## Density, mean nearest-neighbour distance and net spin moment per atom of crystals that contain gallium: calculated values

The table lists the density, mean nearest-neighbour distance and net spin moment per atom of 6 crystals that contain gallium, which I calculated with r2SCAN in VASP 6.6.1. Unlike the other columns, the mean atomic mass follows directly from the formula.

| crystal | density (g/cm³) | mean nearest-neighbour distance (Å) | mean atomic mass (u) | net moment per atom (μB) |
|---|---|---|---|---|
| GdGa3O6 (C2/m) | 6.11 | 1.91 | 46 | 0.700 |
| Ba2GaFeO4F2 (I4/mmm) | 6.37 | 2.16 | 50 | 0.500 |
| Mn2AlGaIn2 (P4mm) | 6.49 | 2.68 | 73 | 1.137 |
| TiMn2Ga5 (I4/mmm) | 7.21 | 2.62 | 63 | 0.745 |
| SmGa3Pd (I-4m2) | 8.04 | 2.67 | 93 | 1.171 |
| SmGa3Au (I-4m2) | 9.27 | 2.68 | 111 | 1.150 |

SmGa3Au has the highest density in the table (9.27 g/cm³), and GdGa3O6 has the lowest density (6.11 g/cm³). Broadly, the mean atomic mass rises with the density across the table, though not in every case. An exception to this tendency: TiMn2Ga5 has a density of 7.21 g/cm³, above the 6.49 g/cm³ of Mn2AlGaIn2, but its mean atomic mass (63 u) is lower than that of Mn2AlGaIn2 (73 u). Since density is the mean atomic mass divided by the volume per atom, Mn2AlGaIn2 can be less dense than TiMn2Ga5 despite its heavier atoms. Each atom takes up 18.6 Å³, against 14.6 Å³.